# The mean nearest-neighbour distance and surface energy of films that contain zinc

The table below lists the mean nearest-neighbour distance and surface energy of 10 films that contain zinc, all calculated with PET-OMAD-S in UPET.

```
crystal	crystal structure	film	mean nearest-neighbour distance (Å)	surface energy (J/m²)
MgZn3O4(010)	Amm2	7.8 Å	1.88	2.805
Mg2ZnPd(110)	P4/mmm	4.5 Å	2.70	0.993
ZnS(10-10)	P6_3mc	7.8 Å	2.21	0.856
Ca2ZnSn(010)	Amm2	8.7 Å	2.91	0.687
MgZn2CdS4(11-20)	P3m1	5.9 Å	2.31	0.473
Zn4CdS5(100)	I-4m2	7.8 Å	2.29	0.472
ZnSnO3(0001)	R-3	4.7 Å	1.93	0.448
Zn2SeS(11-20)	P3m1	9.9 Å	2.31	0.375
Zn2TeSe(11-20)	P3m1	6.3 Å	2.44	0.292
ZnBi(010)	Pbca	7.9 Å	2.68	0.105
```

A first guess might be that mean nearest-neighbour distance and surface energy go together, but in this table they show no clear relation. The largest mean nearest-neighbour distance belongs to Ca2ZnSn(010), at 2.91 Å. At the other end sits MgZn3O4(010), whose mean nearest-neighbour distance of 1.88 Å is the smallest in the table.